Below are the change in volume per atom, density of states near the Fermi level, substitution energy and distance to the site's neighbours of 13 antimony-doped crystals. Each value comes from a PBEsol calculation carried out in the unnamed code.

```json
[
  {"crystal": "Hf2Ti2NbN5", "crystal structure": "R3m", "defect": "Sb-doped, cell of 40 atoms", "change in volume (%)": 1.92, "DOS within 0.4 eV of the Fermi level (states/eV per atom)": 0.4, "substitution energy (eV)": 6.138, "mean distance to neighbours (Å)": 2.26},
  {"crystal": "TaWN2", "crystal structure": "Pmm2", "defect": "Sb-doped, cell of 32 atoms", "change in volume (%)": 2.35, "DOS within 0.4 eV of the Fermi level (states/eV per atom)": 0.3, "substitution energy (eV)": 5.257, "mean distance to neighbours (Å)": 2.38},
  {"crystal": "TiFe4Si3", "crystal structure": "P4/mmm", "defect": "Sb-doped, cell of 32 atoms", "change in volume (%)": 2.77, "DOS within 0.4 eV of the Fermi level (states/eV per atom)": 0.6, "substitution energy (eV)": 3.401, "mean distance to neighbours (Å)": 2.46},
  {"crystal": "Cu3AsS4", "crystal structure": "Pmn2_1", "defect": "Sb-doped, cell of 32 atoms", "change in volume (%)": 2.68, "DOS within 0.4 eV of the Fermi level (states/eV per atom)": 0.3, "substitution energy (eV)": 1.525, "mean distance to neighbours (Å)": 2.52},
  {"crystal": "Fe6Ge2B", "crystal structure": "P-62m", "defect": "Sb-doped, cell of 27 atoms", "change in volume (%)": 2.51, "DOS within 0.4 eV of the Fermi level (states/eV per atom)": 0.7, "substitution energy (eV)": 1.383, "mean distance to neighbours (Å)": 2.54},
  {"crystal": "Hf5Si3", "crystal structure": "P6_3/mcm", "defect": "Sb-doped, cell of 32 atoms", "change in volume (%)": 1.51, "DOS within 0.4 eV of the Fermi level (states/eV per atom)": 0.5, "substitution energy (eV)": 0.939, "mean distance to neighbours (Å)": 2.94},
  {"crystal": "Ti3Co3SiGe2", "crystal structure": "P-6", "defect": "Sb-doped, cell of 27 atoms", "change in volume (%)": 2.02, "DOS within 0.4 eV of the Fermi level (states/eV per atom)": 0.8, "substitution energy (eV)": 0.918, "mean distance to neighbours (Å)": 2.65},
  {"crystal": "Pd2Si", "crystal structure": "P-62m", "defect": "Sb-doped, cell of 27 atoms", "change in volume (%)": 2.45, "DOS within 0.4 eV of the Fermi level (states/eV per atom)": 0.2, "substitution energy (eV)": 0.855, "mean distance to neighbours (Å)": 2.70},
  {"crystal": "In8As5N3", "crystal structure": "I-4m2", "defect": "Sb-doped, cell of 32 atoms", "change in volume (%)": 1.55, "DOS within 0.4 eV of the Fermi level (states/eV per atom)": 0.3, "substitution energy (eV)": 0.818, "mean distance to neighbours (Å)": 2.71},
  {"crystal": "Nb3Si", "crystal structure": "Pm-3n", "defect": "Sb-doped, cell of 32 atoms", "change in volume (%)": 1.47, "DOS within 0.4 eV of the Fermi level (states/eV per atom)": 1.0, "substitution energy (eV)": 0.439, "mean distance to neighbours (Å)": 2.91},
  {"crystal": "Co", "crystal structure": "fcc", "defect": "Sb-doped, cell of 27 atoms", "change in volume (%)": 2.56, "DOS within 0.4 eV of the Fermi level (states/eV per atom)": 1.1, "substitution energy (eV)": 0.368, "mean distance to neighbours (Å)": 2.56},
  {"crystal": "CoSn2", "crystal structure": "I4/mcm", "defect": "Sb-doped, cell of 24 atoms", "change in volume (%)": 0.16, "DOS within 0.4 eV of the Fermi level (states/eV per atom)": 0.5, "substitution energy (eV)": 0.223, "mean distance to neighbours (Å)": 3.12},
  {"crystal": "Ag4SnBi", "crystal structure": "F-43m", "defect": "Sb-doped, cell of 24 atoms", "change in volume (%)": -0.52, "DOS within 0.4 eV of the Fermi level (states/eV per atom)": 0.3, "substitution energy (eV)": 0.190, "mean distance to neighbours (Å)": 3.27}
]
```

Crystals with a larger distance to the site's neighbours tend to have a lower substitution energy. Not every pair fits, however. Compared with Sb-doped Co, Sb-doped Hf5Si3 has the larger distance to the site's neighbours, 2.94 Å against 2.56 Å, and still its substitution energy of 0.939 eV is higher than the 0.368 eV of Sb-doped Co. Here the defects carry no charge, and the energies refer to exchanging atoms with the pure elements.